Crystals that contain germanium, band gap and effective hole mass

Here are calculated band gap and effective hole mass for 20 crystals that contain germanium. The calculations were done with SCAN in VASP. The crystal structures were relaxed with r2SCAN before these calculations. The mean atomic mass needs no calculation and follows directly from each formula.

\begin{tabular}{lrrrr}
\hline
crystal & structure & band gap (eV) & hole mass (mₑ) & mean atomic mass (u) \\
\hline
SiGe2SnO8 & Pmmn & 2.45 & 1.4 & 35.00 \\
ZrHfGe2O8 & Pm & 4.35 & 2.4 & 45.25 \\
ZrSi2GeO8 & P3m1 & 4.74 & 2.0 & 29.00 \\
HfGeO4 & P2\_1/c & 3.18 & 1.8 & 52.52 \\
Sc2GeTe2Se2 & I-4m2 & 0.36 & 0.4 & 82.24 \\
ZnCdGe2O6 & R3 & 1.83 & 1.9 & 41.90 \\
Sr2SiGeO6 & Pmma & 1.58 & 1.1 & 37.19 \\
Si18GeSn & Cm & 0.38 & 0.2 & 34.84 \\
CdGeO3 & R-3c & 1.66 & 1.9 & 46.61 \\
Si9Ge & R3m & 0.77 & 0.2 & 32.54 \\
ZrTiGe2O6 & I4mm & 1.86 & 0.7 & 38.03 \\
Si6GeSnO16 & C2 & 4.64 & 3.4 & 25.66 \\
Sc3Ge2N3O4 & I-4m2 & 1.67 & 1.1 & 32.18 \\
HfSi2GeO8 & Pmmm & 2.25 & 1.7 & 36.27 \\
GeSnO4 & P2\_1/c & 1.70 & 1.4 & 42.56 \\
Ca3HfGeO7 & I4mm & 3.50 & 1.4 & 40.28 \\
Ca2GeO4 & Pbam & 3.31 & 1.9 & 30.97 \\
ZrGeO4 & P2\_1/c & 3.10 & 1.9 & 37.98 \\
Sr2SiGeO6 & P4/mmm & 1.76 & 0.9 & 37.19 \\
HfSiGe2O8 & C2/m & 3.02 & 1.6 & 39.99 \\
\hline
\end{tabular}

Where the effective hole mass is larger, the band gap is usually larger too. One case against the trend: for ZnCdGe2O6 the effective hole mass is 1.9 mₑ and the band gap is 1.83 eV, for Ca3HfGeO7 the effective hole mass is 1.4 mₑ and the band gap is 3.50 eV. The larger effective hole mass here comes with the smaller band gap. The 17 crystals that contain oxygen have a mean effective hole mass of 1.7 mₑ. The others average 0.3 mₑ.